# A table of crystals with the Heusler structure that contain cobalt and their density and mean nearest-neighbour distance

We calculated the density and mean nearest-neighbour distance of 7 crystals with the Heusler structure that contain cobalt. The method was CHGNet 0.3.0, and the program was the chgnet package. The results fill the table below. The mean atomic mass is bookkeeping. It follows from the formula of each crystal.

| crystal | density (g/cm³) | mean nearest-neighbour distance (Å) | mean atomic mass (u) |
|---|---|---|---|
| AlFeCo2 | 7.193 | 2.47 | 50.2 |
| FeCo2Si | 7.524 | 2.44 | 50.4 |
| ZrGaCo2 | 8.268 | 2.63 | 69.7 |
| TiCo2Sn | 8.402 | 2.63 | 71.1 |
| MnGaCo2 | 8.605 | 2.48 | 60.6 |
| FeCo2Ge | 8.704 | 2.48 | 61.6 |
| InFeCo2 | 8.958 | 2.59 | 72.1 |

The mean nearest-neighbour distance and the mean atomic mass tend to rise together. Where the mean nearest-neighbour distance is larger, the mean atomic mass is usually higher too. The tendency does not hold for ZrGaCo2 and InFeCo2. With 2.63 Å against 2.59 Å, ZrGaCo2 has the larger mean nearest-neighbour distance, but with 69.7 u against 72.1 u, its mean atomic mass is lower.